Films that contain nitrogen: calculated work function and density of states near the Fermi level

Here we look at 10 films that contain nitrogen. Their work function and density of states near the Fermi level, as listed below, are results of calculations with vdW-DF-C09, performed in SIESTA 5.4.2. These calculations start from crystal structures that had been relaxed with PBEsol.

| crystal | crystal structure | film | work function (eV) | DOS within 0.2 eV of the Fermi level (states/eV per atom) |
|---|---|---|---|---|
| Zr2HfN3(10-10) | – | 8 Å, Hf at the surface | 3.18 | 0.361 |
| TaN(10-10) | NiAs type | 5.0 Å | 4.22 | 0.598 |
| TiN(001) | rock salt | 10.5 Å | 2.94 | 0.406 |
| ZrHfN2(11-20) | P-6m2 | 9.4 Å | 3.32 | 0.497 |
| HfNb2CN2(10-10) | P-3m1 | 8.2 Å | 3.87 | 0.401 |
| TiMoN(110) | I4_1md | 7.4 Å | 3.22 | 0.823 |
| Hf4Al2CN(11-20) | P-3m1 | 8.0 Å | 2.91 | 0.605 |
| HfMoN2(11-20) | P-6m2 | 7.4 Å | 3.75 | 0.669 |
| Ti2Mo2CN(100) | I-4m2 | 6.3 Å | 3.64 | 0.803 |
| ZrTi5N6(100) | C2/m | 12.8 Å | 3.03 | 0.411 |

In this table, work function and density of states near the Fermi level show no clear relation to each other. The work function ranges from 2.91 eV for Hf4Al2CN(11-20) to 4.22 eV for TaN(10-10). A similar work function does not imply a similar density of states near the Fermi level, as TiN(001) (2.94 eV, 0.406 states/eV per atom) and Hf4Al2CN(11-20) (2.91 eV, 0.605 states/eV per atom) show.